**Computed degree of spin polarisation near the Fermi level and mean nearest-neighbour distance across crystals of two elements**

Calculations with PBEsol, carried out in VASP 6.6.1, give the degree of spin polarisation near the Fermi level and mean nearest-neighbour distance of the 11 crystals of two elements listed below.

| crystal | structure | degree of spin polarisation (%) | mean nearest-neighbour distance (Å) |
|---|---|---|---|
| Sc2V | P-6m2 | 44.2 | 2.81 |
| FePd | P-3m1 | 67.9 | 2.59 |
| Fe3Pd5 | Pm | 53.0 | 2.57 |
| CoCu4 | R-3m | 43.6 | 2.50 |
| CoRu | Pmm2 | 16.4 | 2.48 |
| Co3Ni | P6_3/mmc | 53.4 | 2.44 |
| Fe3Ni | Fm-3m | 63.1 | 2.43 |
| Co3Cu5 | Im-3m | 69.7 | 2.43 |
| Co3Ni | P2/m | 63.7 | 2.42 |
| Fe5Co2 | Fmmm | 14.6 | 2.41 |
| V3Cu | Pm-3n | 12.7 | 2.39 |

With 69.7 %, Co3Cu5 shows the highest degree of spin polarisation near the Fermi level of the set, whereas V3Cu, at 12.7 %, shows the lowest degree of spin polarisation near the Fermi level. Within this set, the mean nearest-neighbour distance and the degree of spin polarisation near the Fermi level do not follow each other in any clear way. A mean degree of spin polarisation near the Fermi level of 60.1 % is found for the 3 crystals that contain nickel, compared with 40.3 % for the others.